## Computed electron affinity, ionisation energy and minimum direct gap for a set of films with (11-20) faces that contain arsenic

For 10 films with (11-20) faces that contain arsenic, the electron affinity, ionisation energy and minimum direct gap were calculated with PBE in Quantum ESPRESSO 7.5. The values are given below.

| crystal | crystal structure | film | electron affinity (eV) | ionisation energy (eV) | minimum direct gap (eV) |
|---|---|---|---|---|---|
| Ga2In2SbAsN2(11-20) | – | 7 Å, Sb at the surface | 4.25 | 4.4 | 0.434 |
| ScAlAs2(11-20) | R-3m | 3.8 Å | 3.92 | 4.8 | 1.065 |
| CdSiAs2(11-20) | – | 8 Å, As at the surface | 4.51 | 4.9 | 0.528 |
| AlGa2InAs4(11-20) | R3m | 8.3 Å | 3.89 | 5.0 | 1.147 |
| Ga2In3As3P2(11-20) | R3m | 8.4 Å | 3.98 | 5.1 | 1.096 |
| HgGeAsN(11-20) | P3m1 | 3.9 Å | 3.59 | 5.2 | 1.667 |
| InAs(11-20) | wurtzite | 6.6 Å | 4.13 | 5.2 | 1.154 |
| Al3B2As3P2(11-20) | R3m | 7.5 Å | 4.41 | 5.2 | 1.043 |
| Ga2AsP(11-20) | – | 8 Å, As at the surface | 3.70 | 5.3 | 1.873 |
| Al2Ga3As5(11-20) | R3m | 4.1 Å | 3.65 | 5.4 | 1.845 |

Ga2AsP(11-20) has the largest minimum direct gap (1.873 eV) and Ga2In2SbAsN2(11-20) the smallest minimum direct gap (0.434 eV). The minimum direct gap and the electron affinity tend to move in opposite directions. An exception is InAs(11-20): its minimum direct gap is larger than that of ScAlAs2(11-20) (1.154 eV against 1.065 eV), yet its electron affinity is larger (4.13 eV against 3.92 eV).